## Computed densities of states near the Fermi level of selected crystals that contain lanthanum

GPAW 26.7.0 calculations at the PBEsol+SOC level gave the densities of states near the Fermi level of 6 crystals that contain lanthanum shown in the table. The geometries were taken from earlier relaxations with PBEsol. Unlike the other columns, the mean atomic mass is not calculated but taken from the formula.

```
crystal,structure,mean atomic mass (u),DOS within 0.2 eV of the Fermi level (states/eV per atom)
LaB6,Pm-3m,29.1,0.13
LaC2,I4/mmm,54.3,0.32
LaSi2,I4/mmm,65.0,0.49
CaLa,P4/mmm,89.5,1.57
LaNi,Cmcm,98.8,0.83
LaPd2,P6/mmm,117.2,0.63
```

Of all crystals in the table, CaLa has the highest density of states near the Fermi level, at 1.57 states/eV per atom. LaB6 has the lowest, at 0.13 states/eV per atom. The mean atomic mass and the density of states near the Fermi level tend to increase together: crystals with a higher mean atomic mass mostly have a higher density of states near the Fermi level. LaPd2 has a higher mean atomic mass than CaLa (117.2 u against 89.5 u), but its density of states near the Fermi level is lower (0.63 states/eV per atom against 1.57 states/eV per atom).